**Calculated band gaps of crystals that contain zinc**

This table collects calculated band gaps for 19 crystals that contain zinc, obtained with r2SCAN as implemented in VASP. All calculations use structures relaxed beforehand with PBE+D3(BJ). The column of mean atomic mass derives from the chemical formula rather than from the calculations.

```
crystal           mean atomic mass (u)  band gap (eV)
ZnSiN2 (P-6m2)                   30.37          0.000
ZnO (wurtzite)                   40.69          1.199
ZnO (P4_2/mnm)                   40.69          1.189
ZnGeN2 (P-6m2)                   41.51          0.000
Sc2Zn2S5 (P-3m1)                 42.33          1.542
Zn2NCl (P3m1)                    45.05          0.284
ZnCuCl4 (P-4m2)                  45.12          0.000
MgZnBrN (R3m)                    45.90          1.696
ZnGeS3 (R3m)                     46.84          0.000
MgZnSn2O4 (P4mm)                 48.89          1.607
Zn2PCl (P3m1)                    49.30          0.000
ZnSnN2 (P-6m2)                   53.03          0.000
ZnCdCl4 (C2/m)                   53.27          4.339
ZnSnS3 (R-3)                     56.05          1.650
ZnCdSnO3 (P4mm)                  57.42          0.561
ZnCdSn2O4 (P4mm)                 59.90          1.240
Zn2PBr (R3m)                     60.41          0.291
Ta2ZnS4 (P-3m1)                  79.36          0.000
ZnCdAsI (R3m)                    94.90          0.154
```

Between band gap and mean atomic mass, the table shows no evident trend.